Fermi velocity and density across a set of crystals that contain nickel

For 14 crystals that contain nickel, the table gives Fermi velocity and density as calculated with RPBE in SIESTA.

\begin{tabular}{lrr}
\hline
crystal & mean Fermi velocity (×10⁵ m/s) & density (g/cm³) \\
\hline
CoNiO2 (R-3m) & 1.2 & 6.46 \\
NbNi3 (Cu3Au type) & 1.5 & 8.73 \\
TiNi2B (Heusler) & 2.5 & 6.70 \\
TiNi2Pt (Heusler) & 2.6 & 11.11 \\
NiPtRu2 (P4/mmm) & 2.8 & 13.63 \\
TiAlNi2 (Heusler) & 3.0 & 6.13 \\
NiRu2 (fluorite) & 3.2 & 9.65 \\
Ni2AgSn (F-43m) & 5.1 & 9.06 \\
Al2NiRu (P4/mmm) & 5.1 & 6.77 \\
NiSi (Pmmn) & 5.6 & 6.04 \\
NiSi (P6\_3/mmc) & 6.4 & 4.48 \\
NiSi (NiAs type) & 6.7 & 5.44 \\
NiSi2 (fluorite) & 7.1 & 4.61 \\
Al2Ni (I4/mmm) & 7.9 & 4.59 \\
\hline
\end{tabular}

At the top of the range, Al2Ni reaches a Fermi velocity of 7.9 ×10⁵ m/s. At the bottom stands CoNiO2 with 1.2 ×10⁵ m/s. As a rule, a higher Fermi velocity goes with a lower density in this table. Against the trend, the density of NiRu2 (9.65 g/cm³) is higher than that of CoNiO2 (6.46 g/cm³), even though the Fermi velocity of NiRu2 is higher, 3.2 ×10⁵ m/s against 1.2 ×10⁵ m/s. The 4 crystals that contain silicon have a mean Fermi velocity of 6.5 ×10⁵ m/s, the others one of 3.5 ×10⁵ m/s. Densities from RPBE are usually slightly too low, because the volumes it gives are usually slightly larger than measured.